The table lists bulk modulus, shear modulus, volume per atom and Debye temperature for 18 crystals that contain mercury, calculated with PET-OMat-S in UPET.

| crystal | bulk modulus (GPa) | shear modulus (GPa) | volume per atom (Å³) | elastic Debye temperature (K) |
|---|---|---|---|---|
| Zn3Hg2S5 (R3m) | 58 | 23.61 | 22.7 | 243.16 |
| LiHg (CsCl type) | 30 | 24.92 | 18.5 | 202.71 |
| Mg4ZnHgAs4 (P3m1) | 54 | 19.35 | 21.4 | 233.60 |
| NaGaHg2Se3S (Cm) | 37 | 12.01 | 28.3 | 160.92 |
| Mg2HgTe2Se (I-4m2) | 37 | 14.06 | 32.5 | 176.06 |
| Cu2HgGeTe4 (I-42m) | 46 | 18.43 | 29.6 | 183.11 |
| MgCdHg3S5 (Imm2) | 51 | 17.14 | 26.0 | 195.18 |
| Ba2HgTeO6 (Fm-3m) | 103 | 32.71 | 15.8 | 281.66 |
| HgS (zinc blende) | 47 | 17.30 | 27.0 | 173.14 |
| InHgPSe (R3m) | 48 | 21.87 | 28.4 | 204.44 |
| Mg2Hg4Te3S3 (P3m1) | 39 | 13.83 | 30.5 | 162.03 |
| Cd3HgSe2S2 (Pm) | 48 | 15.43 | 28.2 | 182.79 |
| Hg5TeSe2S2 (C222) | 42 | 14.74 | 30.4 | 151.32 |
| ZnHgS2 (Cm) | 58 | 22.35 | 23.3 | 227.88 |
| CdAg2HgAs2S6 (P1) | 27 | 13.20 | 23.6 | 186.15 |
| Mg3HgSe2S2 (Cmm2) | 48 | 16.13 | 25.9 | 227.91 |
| Hg7Te5Se2 (R3m) | 34 | 14.21 | 35.2 | 140.75 |
| CsHgCl3 (cubic perovskite) | 27 | 10.73 | 31.5 | 160.65 |

The table shows a tendency for Debye temperature to follow shear modulus. Crystals with a higher shear modulus mostly have a higher Debye temperature. LiHg and Mg4ZnHgAs4 go against this tendency. LiHg has the higher shear modulus (24.92 GPa against 19.35 GPa), yet its Debye temperature is lower: 202.71 K against 233.60 K. Likewise, HgS does not follow the tendency when set against CdAg2HgAs2S6. Its shear modulus is higher (17.30 GPa compared with 13.20 GPa), and still its Debye temperature is lower (173.14 K compared with 186.15 K). Of all entries, Ba2HgTeO6 shows the highest shear modulus (32.71 GPa) and CsHgCl3 the lowest (10.73 GPa).